We calculated the elastic constant C13 and density of 13 crystals that contain oxygen with PBE, using CP2K 2026.2, and the results are listed below.

| crystal | structure | C13 (GPa) | density (g/cm³) |
|---|---|---|---|
| NbO2 | rutile | 166.70 | 5.7 |
| HfGeO4 | I-4m2 | 124.26 | 6.9 |
| ScAlO3 | R32 | 114.30 | 3.9 |
| HfZnO3 | R3c | 106.15 | 8.2 |
| ZnO | P4_2/mnm | 103.33 | 5.2 |
| ZrSeO | P4/nmm | 94.52 | 6.7 |
| GaBO3 | R-3c | 93.46 | 4.7 |
| AlAuO2 | R-3m | 87.84 | 9.4 |
| ZnCdO2 | P3m1 | 82.41 | 5.9 |
| Ba2ZrHfO6 | P4/mmm | 80.49 | 7.1 |
| HfGeO4 | P-4m2 | 69.95 | 8.0 |
| ScInO3 | R3 | 68.29 | 5.1 |
| GaPO4 | I-4 | 24.61 | 2.9 |

In this table there is no clear relation between elastic constant C13 and density. The highest elastic constant C13 in the table belongs to NbO2 (166.70 GPa). The lowest elastic constant C13 belongs to GaPO4 (24.61 GPa).